### Crystals of space group Fm-3m and their shear modulus, elastic constant C44 and maximum zone-centre phonon frequency without LO shift

This table presents the shear modulus, elastic constant C44 and maximum zone-centre phonon frequency without LO shift of 16 crystals of space group Fm-3m. The values were computed with r2SCAN using VASP 6.6.1.

| crystal | shear modulus (GPa) | C44 (GPa) | max. phonon at Γ, no LO shift (cm⁻¹) |
|---|---|---|---|
| Ba2HfTiO6 | 112.5 | 113 | 790.64 |
| Ba2ZrTiO6 | 107.6 | 106 | 782.60 |
| Ba2TiNbO6 | 107.1 | 108 | 708.83 |
| Ba2TiPbO6 | 89.1 | 89 | 734.60 |
| Ba2YNbO6 | 85.0 | 72 | 808.16 |
| AlMo3 | 68.5 | 112 | 330.61 |
| Ca6SiBiN2 | 46.9 | 47 | 420.80 |
| HfVF6 | 36.2 | 13 | 664.67 |
| LaMg3 | 28.7 | 38 | 230.79 |
| Li3Sb | 28.0 | 50 | 345.24 |
| Li3Ge | 25.0 | 46 | 394.34 |
| Li3Bi | 23.5 | 43 | 313.38 |
| Li3Pb | 18.1 | 33 | 337.75 |
| Cs2PdF6 | 7.8 | 8 | 588.15 |
| Rb2PtI6 | 5.9 | 8 | 177.77 |
| Cs2SnI6 | 5.4 | 7 | 158.23 |

As a rule, those crystals whose shear modulus is higher also have a maximum zone-centre phonon frequency without LO shift that is higher. Not every crystal fits. AlMo3 has a higher shear modulus than Cs2PdF6 (68.5 GPa against 7.8 GPa), but a lower maximum zone-centre phonon frequency without LO shift (330.61 cm⁻¹ against 588.15 cm⁻¹). At the upper end of the range of maximum zone-centre phonon frequencies without LO shift stands Ba2YNbO6 with 808.16 cm⁻¹, and at the lower end Cs2SnI6 with 158.23 cm⁻¹.